# Calculated work function and density of states near the Fermi level for films that contain aluminium

Here you find 16 films that contain aluminium, each with its work function and density of states near the Fermi level. These numbers come from LDA calculations run in VASP. The atomic positions and cell shapes were relaxed with PBE first.

```
crystal           crystal structure                     film  work function (eV)  DOS within 0.2 eV of the Fermi level (states/eV per atom)
Al2CoCu(110)                   Cmme                    8.5 Å                4.89                                                       0.52
CaAl2GaAs(11-20)               P3m1                    6.3 Å                4.17                                                       0.42
Mg2AlAu(0001)                     –   8 Å, Al at the surface                4.32                                                       0.31
Al3Cu(11-20)                   R-3m                    8.5 Å                4.17                                                       0.33
AlCu(11-20)                    R-3m                    8.3 Å                4.68                                                       0.44
AlFe3(110)                    Fm-3m                    6.1 Å                5.02                                                       1.11
Al3Ni2Cu2(001)                 C2/m                   17.6 Å                4.70                                                       0.39
Ti2AlGa(110)                   Pmmm                    4.6 Å                4.55                                                       1.68
Al5Cd(001)                     P2/m                   14.4 Å                4.21                                                       0.41
Al3Ag(110)                     P2/c                   14.3 Å                4.43                                                       0.33
AlCo(100)                         –   8 Å, Al at the surface                4.55                                                       1.10
AlBAs2(110)                    C2/m                    7.0 Å                4.97                                                       0.20
Zr3Al(111)               Cu3Au type                    5.1 Å                4.19                                                       2.00
Ti2Al3Ir(010)                     –  12 Å, Ir at the surface                4.43                                                       0.80
Al4CuRh(100)                   I422                   12.1 Å                4.45                                                       0.44
TiAl2Ni(100)                 I4/mmm                    4.3 Å                4.43                                                       1.16
```

The work function does not follow the density of states near the Fermi level in any clear way in this set. Looking at the density of states near the Fermi level column, the values range from 0.20 states/eV per atom for AlBAs2(110) up to 2.00 states/eV per atom for Zr3Al(111). Splitting the table helps here: the 3 crystals that contain titanium have an average density of states near the Fermi level of 1.21 states/eV per atom, the other crystals one of 0.62 states/eV per atom.